### Table of change in volume per atom, distance to the site's neighbours and maximum gap near the Fermi level for point defects in crystals that contain silicon

The table lists the change in volume per atom, distance to the site's neighbours and maximum gap near the Fermi level of 12 point defects in crystals that contain silicon, calculated with r2SCAN in VASP.

```
crystal     crystal structure                      defect  change in volume (%)  mean distance to neighbours (Å)  max. gap near the Fermi level (eV)
SiGe2Sn3N8                 Pm                     11.1% V                 -1.34                           1.8592                                1.28
Al2Ga2SiO8                 Cm                     12.5% N                  2.23                           1.8740                                1.36
SiC                  wurtzite                     12.5% N                 -0.96                           1.9189                                2.60
Si                       C2/m   C-doped, cell of 32 atoms                 -3.88                           1.9870                                0.50
Si3Ge3N8                 Imm2   B-doped, cell of 28 atoms                 -1.15                           2.0040                                1.95
SiGeSn2O8                Cmmm  Sb-doped, cell of 24 atoms                  1.74                           2.0585                                1.50
SiGe              zinc blende   B-doped, cell of 32 atoms                 -2.58                           2.1329                                0.71
Si6Ge5C                    Cm                     6.67% P                 -1.10                           2.3099                                0.36
Si5Sn                    P3m1                       5% Ga                  0.27                           2.4158                                0.23
Si5Ge3                     Pm  Sb-doped, cell of 32 atoms                  1.36                           2.5947                                0.49
Si4Sn                    C2/m  Sb-doped, cell of 30 atoms                 -0.28                           2.6094                                0.52
Si3Ge5                   P3m1                    8.33% Sb                  2.36                           2.6252                                0.32
```

SiC with 12.5% N tops the table in maximum gap near the Fermi level with 2.60 eV, while Si5Sn with 5% Ga is at the bottom with 0.23 eV. Maximum gap near the Fermi level and distance to the site's neighbours mostly run opposite: a larger maximum gap near the Fermi level usually comes with a smaller distance to the site's neighbours. B-doped Si3Ge3N8 goes against this: its maximum gap near the Fermi level is larger than that of SiGe2Sn3N8 with 11.1% V (1.95 eV against 1.28 eV), yet its distance to the site's neighbours is larger (2.0040 Å against 1.8592 Å).